The following table gives minimum optical phonon frequency, elastic constant C33 and shear modulus for 16 crystals of three elements. Each value is a calculated one. The method is PET-OMat-S, and the program is UPET.

```
crystal   structure  min. optical phonon at Γ (cm⁻¹)  C33 (GPa)  shear modulus (GPa)
Nb6C5N        P-31m                            159.2        522               134.96
ZrSi5N8        R-3m                            102.6        441               184.71
RuWO4       P-42_1m                            161.9        342               101.79
Ir4Si3Ge         R3                             95.9        331                75.33
MnCoNi         P3m1                            117.1        289               104.18
TaNbNi6      P4/mmm                            112.2        265                53.93
Ni2IrSi6      P-3m1                             65.0        227                33.48
Fe2CoPd      I4/mmm                            118.3        218                48.68
ZnSnN2         P3m1                             95.1        216                62.64
CoPtSi4      P4/mmm                            120.5        204                46.72
PdPtSn2       P-3m1                             90.3        203                32.85
AlNiCu2      P4/mmm                            166.0        202                61.29
Al4GaSb5        R3m                             34.8         97                28.09
Zn2HgS3       I-4m2                             36.0         85                26.21
CdSnAs2       I-42d                             32.4         58                19.11
In2HgS4         I-4                             48.4         41                15.56
```

ZrSi5N8 has the highest shear modulus in the table, 184.71 GPa. In2HgS4 has the lowest, 15.56 GPa. In most cases, a higher elastic constant C33 comes with a higher shear modulus. An exception is Ni2IrSi6. Its elastic constant C33 of 227 GPa is higher than the 202 GPa of AlNiCu2. Its shear modulus of 33.48 GPa is lower than the 61.29 GPa of AlNiCu2. This is not the only exception. For TaNbNi6 and ZnSnN2, the elastic constant C33 is 265 GPa and 216 GPa, so TaNbNi6 has the higher elastic constant C33. The shear modulus is 53.93 GPa for TaNbNi6 and 62.64 GPa for ZnSnN2, so the shear modulus of TaNbNi6 is lower.